# Calculated band gap on the k-point mesh and volume per atom of crystals of space group C2/c

For 17 crystals of space group C2/c, the band gap on the k-point mesh and volume per atom were calculated with PBE+U using VASP 6.6.1, and the results are collected in the table below. Zero stands for any gap under 0.1 eV.

```
crystal      gap on the k-point mesh (eV)  volume per atom (Å³)
CdNi4O7                               0.1                 13.19
Na3FeP2O8                             2.4                 11.75
Li4VMnO6                              1.4                  8.80
MnTlCu2F7                             0.8                 14.77
BaMn2F7                               0.2                 14.45
LiCo2F7                               2.1                 11.38
Gd2Al2Re3B4                           0.0                 14.33
LiMnSi2O6                             0.7                 10.95
CrBiO2F2                              2.0                 14.29
NaMnF5                                1.0                 14.34
Na2FeSe2O8                            2.2                 14.41
NaVGe2O6                              2.0                 12.21
Na2CoO2                               1.1                 13.11
Mg2TiFe3O8                            1.6                 11.23
MnAgSi2O6                             0.0                 11.71
Li2MnCrO4                             1.6                  9.34
Na4Tl2Fe3O6                           1.4                 15.95
```

Sorting by volume per atom does not bring the band gap on the k-point mesh into any recognisable order. Gd2Al2Re3B4 and CrBiO2F2 have almost the same volume per atom (14.33 Å³ and 14.29 Å³) but clearly different values of band gap on the k-point mesh (0.0 eV and 2.0 eV). The mean band gap on the k-point mesh is 1.9 eV among the 4 crystals that contain iron and 1.0 eV among the rest.